Below are the mean nearest-neighbour distance, lattice parameter c and band gap for 7 crystals of space group R32 that contain oxygen. All values were calculated with vdW-DF-cx using SIESTA.

| crystal | mean nearest-neighbour distance (Å) | c (Å) | band gap (eV) |
|---|---|---|---|
| LaYAl2O6 | 1.9938 | 12.91 | 4.4 |
| LuYO3 | 2.2052 | 14.84 | 4.2 |
| YInO3 | 2.1911 | 14.98 | 2.4 |
| YAlO3 | 2.0177 | 13.75 | 4.0 |
| YScO3 | 2.1466 | 14.44 | 4.4 |
| AlGaO3 | 1.9077 | 13.25 | 3.8 |
| AlInO3 | 1.9867 | 13.61 | 2.2 |

At the top of the range of lattice parameter c is YInO3 with 14.98 Å. At the bottom is LaYAl2O6 with 12.91 Å. A larger mean nearest-neighbour distance mostly goes with a larger lattice parameter c in this table. Compare LaYAl2O6 with AlGaO3. The mean nearest-neighbour distance of LaYAl2O6 is larger (1.9938 Å against 1.9077 Å), while its lattice parameter c is smaller (12.91 Å against 13.25 Å). A mean lattice parameter c of 13.38 Å is found for the 4 crystals that contain aluminium, and one of 14.75 Å for the others.